Calculated elastic constant C11, elastic constant C33, minimum optical phonon frequency and elastic constant C13 of crystals of space group R-3m that contain fluorine

Calculations with PET-OMat-S, performed in UPET, provide the elastic constant C11, elastic constant C33, minimum optical phonon frequency and elastic constant C13 of the 11 crystals of space group R-3m that contain fluorine shown below.

| crystal | C11 (GPa) | C33 (GPa) | min. optical phonon at Γ (cm⁻¹) | C13 (GPa) |
|---|---|---|---|---|
| CaMnI2F2 | 14.28 | 22.03 | -91.9 | 7 |
| Cs4CrPtF12 | 22.40 | 21.81 | 26.4 | 10 |
| CaCoF6 | 24.49 | 149.03 | -77.1 | 53 |
| Rb4CrPtF12 | 24.49 | 24.85 | 29.3 | 11 |
| Cs2ZrFe3F12 | 52.71 | 55.92 | -174.2 | 17 |
| SrCoF6 | 58.88 | 127.26 | -62.2 | 34 |
| Cs4Ni3HgF12 | 63.54 | 83.61 | 48.2 | 30 |
| BaCoF6 | 66.61 | 109.10 | 59.5 | 27 |
| Cs2ZrZn3F12 | 71.27 | 56.42 | 28.2 | 22 |
| Cs4MnNi3F12 | 76.89 | 99.07 | 59.1 | 29 |
| Cs2ZrNi3F12 | 85.07 | 68.33 | 33.6 | 23 |

Values of the minimum optical phonon frequency extend from 59.5 cm⁻¹ in the case of BaCoF6 to -174.2 cm⁻¹ in the case of Cs2ZrFe3F12. There is a general tendency for the elastic constant C11 to be higher when the minimum optical phonon frequency is higher. Compared with Cs2ZrFe3F12, Cs4CrPtF12 has a higher minimum optical phonon frequency (26.4 cm⁻¹ versus -174.2 cm⁻¹) but a lower elastic constant C11 (22.40 GPa versus 52.71 GPa), contrary to the general pattern. In the series CaCoF6 -77.1 cm⁻¹, SrCoF6 -62.2 cm⁻¹, BaCoF6 59.5 cm⁻¹, where one element is replaced by the next one down in the same group, the minimum optical phonon frequency rises at each step. A mean minimum optical phonon frequency of 47.0 cm⁻¹ is found for the 3 crystals that contain nickel, against -32.8 cm⁻¹ for all others in the table. The phonon table reports imaginary frequencies as negative values, and any such value indicates that the structure is not stable in this form.